# Crystals that contain hydrogen, longitudinal speed of sound and shear modulus from calculation

Listed are 17 crystals that contain hydrogen with their longitudinal speed of sound and shear modulus, as calculated with r2SCAN in VASP 6.6.1.

```json
[
  {"crystal": "CoPtH6", "structure": "R-3", "longitudinal speed of sound (km/s)": 3.657, "shear modulus (GPa)": 34.20},
  {"crystal": "Rb2PtH6", "structure": "Fm-3m", "longitudinal speed of sound (km/s)": 2.565, "shear modulus (GPa)": 7.71},
  {"crystal": "Cs2PtH6", "structure": "Fm-3m", "longitudinal speed of sound (km/s)": 2.247, "shear modulus (GPa)": 5.64},
  {"crystal": "SrH2", "structure": "Pnma", "longitudinal speed of sound (km/s)": 4.745, "shear modulus (GPa)": 26.67},
  {"crystal": "Sr4H7F", "structure": "P-43m", "longitudinal speed of sound (km/s)": 5.007, "shear modulus (GPa)": 27.92},
  {"crystal": "ScH2", "structure": "fluorite", "longitudinal speed of sound (km/s)": 8.397, "shear modulus (GPa)": 75.70},
  {"crystal": "CsH", "structure": "rock salt", "longitudinal speed of sound (km/s)": 2.347, "shear modulus (GPa)": 6.66},
  {"crystal": "MgH2", "structure": "Pnma", "longitudinal speed of sound (km/s)": 7.542, "shear modulus (GPa)": 28.42},
  {"crystal": "KH", "structure": "rock salt", "longitudinal speed of sound (km/s)": 4.493, "shear modulus (GPa)": 11.24},
  {"crystal": "YH2", "structure": "fluorite", "longitudinal speed of sound (km/s)": 6.139, "shear modulus (GPa)": 57.23},
  {"crystal": "MgH2", "structure": "rutile", "longitudinal speed of sound (km/s)": 8.491, "shear modulus (GPa)": 38.47},
  {"crystal": "HfH2", "structure": "I4/mmm", "longitudinal speed of sound (km/s)": 4.052, "shear modulus (GPa)": 25.61},
  {"crystal": "LuH2", "structure": "fluorite", "longitudinal speed of sound (km/s)": 4.601, "shear modulus (GPa)": 73.63},
  {"crystal": "Sr4H3F5", "structure": "P-43m", "longitudinal speed of sound (km/s)": 5.233, "shear modulus (GPa)": 33.16},
  {"crystal": "CaMgFeH6", "structure": "F-43m", "longitudinal speed of sound (km/s)": 7.042, "shear modulus (GPa)": 50.04},
  {"crystal": "Al3GaH12", "structure": "R-3m", "longitudinal speed of sound (km/s)": 7.511, "shear modulus (GPa)": 33.98},
  {"crystal": "LaH2", "structure": "fluorite", "longitudinal speed of sound (km/s)": 4.698, "shear modulus (GPa)": 37.11}
]
```

The shear modulus broadly follows the longitudinal speed of sound: crystals whose longitudinal speed of sound is higher mostly have a higher shear modulus. Although the longitudinal speed of sound of MgH2 (Pnma) is higher than that of LuH2 (7.542 km/s against 4.601 km/s), its shear modulus is lower (28.42 GPa against 73.63 GPa).